# Table of minimum direct gap and ionisation energy for films with (10-10) faces

The table lists the minimum direct gap and ionisation energy of 9 films with (10-10) faces, calculated with HSE06 in VASP 6.6.1. The crystal structures used here had been relaxed beforehand with r2SCAN.

| crystal | crystal structure | film | minimum direct gap (eV) | ionisation energy (eV) |
|---|---|---|---|---|
| GaSb(10-10) | wurtzite | 11.2 Å | 1.28 | 4.85 |
| MgPb3S4(10-10) | R-3m | 5.8 Å | 1.30 | 5.16 |
| InSb(10-10) | wurtzite | 4.0 Å | 2.01 | 5.24 |
| HgTe(10-10) | wurtzite | 15.9 Å | 0.74 | 5.28 |
| AlAs(10-10) | wurtzite | 13.9 Å | 2.38 | 5.76 |
| Al5GaN6(10-10) | P31m | 4.7 Å | 3.13 | 6.11 |
| MgTe(10-10) | NiAs type | 7.2 Å | 2.60 | 6.11 |
| CdSe(10-10) | wurtzite | 11.4 Å | 2.03 | 6.25 |
| CdS(10-10) | wurtzite | 10.7 Å | 2.46 | 6.55 |

The minimum direct gap and the ionisation energy largely increase together: the higher the ionisation energy, the larger the minimum direct gap in most cases. An exception to this tendency is HgTe(10-10): its ionisation energy is higher than that of MgPb3S4(10-10) (5.28 eV against 5.16 eV), yet its minimum direct gap is smaller (0.74 eV against 1.30 eV).

The largest minimum direct gap in the table is found for Al5GaN6(10-10) (3.13 eV), the smallest for HgTe(10-10) (0.74 eV). InSb(10-10) and HgTe(10-10) have nearly the same ionisation energy (5.24 eV and 5.28 eV), but clearly different values of the minimum direct gap (2.01 eV and 0.74 eV).